**Tabulated Fermi velocity and mean nearest-neighbour distance of crystals of space group R-3m**

This table collects the Fermi velocity and mean nearest-neighbour distance of 17 crystals of space group R-3m. Each value was calculated in VASP with PBEsol.

```
crystal  mean Fermi velocity (×10⁵ m/s)  mean nearest-neighbour distance (Å)
MgTe2                             3.381                                 2.83
VAgTe2                            1.683                                 2.80
TaAgAs2                           4.146                                 2.69
SrZrSb2                           6.047                                 3.01
TiCdBi2                           4.914                                 2.94
CuPdO2                            3.043                                 1.95
AlRh                              5.305                                 2.57
MgZr                              4.313                                 3.03
YSc2                              2.197                                 3.22
Fe2PI                             2.040                                 2.37
In2AsP                            7.142                                 2.76
PdPt                              3.490                                 2.75
FePd3                             3.689                                 2.62
HgSnS2                            6.026                                 2.79
InHgO2                            3.493                                 2.22
TiZn                              3.671                                 2.73
AlMoN2                            6.219                                 2.04
```

The largest mean nearest-neighbour distance in the table belongs to YSc2 (3.22 Å), the smallest to CuPdO2 (1.95 Å). Within this set, the Fermi velocity does not follow the mean nearest-neighbour distance in any clear way. PdPt and HgSnS2 differ little in mean nearest-neighbour distance (2.75 Å and 2.79 Å) but markedly in Fermi velocity (3.490 ×10⁵ m/s and 6.026 ×10⁵ m/s).